### Calculated maximum gap near the Fermi level, outward shift of the neighbours and maximum shift of a host atom of point defects in crystals that contain gold

The table below gives maximum gap near the Fermi level, outward shift of the neighbours and maximum shift of a host atom for 10 point defects in crystals that contain gold. All values were obtained from r2SCAN calculations carried out in VASP 6.6.1.

\begin{tabular}{lrrrrr}
\hline
crystal & crystal structure & defect & max. gap near the Fermi level (eV) & mean outward shift of neighbours (Å) & max. shift of a host atom (Å) \\
\hline
SrAu2O4 & I4\_1/a & Sr vacancy, cell of 27 atoms & 1.6 & 0.102 & 0.12 \\
Y3Au3Sb4 & I-43d & Au-on-Sb antisite, cell of 40 atoms & 0.4 & 0.056 & 0.10 \\
RbKAu2 & Heusler & Rb-on-K antisite, cell of 32 atoms & 0.2 & 0.055 & 0.05 \\
NaAuF4 & I4/mcm & F vacancy, cell of 23 atoms & 1.8 & 0.006 & 0.20 \\
AgAuF4 & I4/mcm & F vacancy, cell of 23 atoms & 0.7 & -0.061 & 0.18 \\
KAuCl4 & P2\_1/c & Au vacancy (site 2 of 2), cell of 23 atoms & 1.3 & -0.080 & 1.14 \\
Al2CuAuO4 & P-6m2 & O vacancy (next to 3 Al and 1 Cu), cell of 31 atoms & 1.4 & -0.086 & 0.34 \\
Au2O3 & Fdd2 & O vacancy (2-fold site), cell of 29 atoms & 0.9 & -0.176 & 0.21 \\
YAuO2 & P6\_3/mmc & O vacancy, cell of 31 atoms & 2.9 & -0.179 & 0.78 \\
Au2O & Pn-3m & O vacancy, cell of 23 atoms & 1.0 & -0.364 & 0.36 \\
\hline
\end{tabular}

The values of the outward shift of the neighbours span a range between the O vacancy in Au2O, at -0.364 Å, and the Sr vacancy in SrAu2O4, at 0.102 Å. As a rule, though not without exceptions, the crystals with the larger outward shifts of the neighbours show the smaller maximum shifts of a host atom.

An example that departs from the trend is the Sr vacancy in SrAu2O4. Its outward shift of the neighbours of 0.102 Å lies above the 0.055 Å of the Rb-on-K antisite in RbKAu2, yet its maximum shift of a host atom is larger: 0.12 Å against 0.05 Å. A similar outward shift of the neighbours does not imply a similar maximum shift of a host atom, as the O vacancy in Au2O3 and the O vacancy in YAuO2 show: -0.176 Å and -0.179 Å in outward shift of the neighbours, but 0.21 Å and 0.78 Å in maximum shift of a host atom. Taking only the 5 crystals that contain oxygen, the mean outward shift of the neighbours comes to -0.141 Å. Over all other entries it is -0.005 Å.